This section treats 8 crystals that contain scandium. The table gives their density of states near the Fermi level and bulk modulus, each computed with LDA in VASP 6.6.1.

```
crystal  structure  DOS within 0.2 eV of the Fermi level (states/eV per atom)  bulk modulus (GPa)
LaSc        P4/mmm                                                      1.028                40.7
Sc3InN       Pm-3m                                                      0.440               124.5
YSc2N3       P-3m1                                                      0.034               208.4
ScInCu2    Heusler                                                      0.356               122.6
ScCd3C       Pm-3m                                                      0.437                84.7
ScSb     rock salt                                                      0.188                76.8
Sc3AuN       Pm-3m                                                      1.317               139.9
ScHg3C       Pm-3m                                                      0.551                86.5
```

In this table the bulk modulus and the density of states near the Fermi level show no clear relation.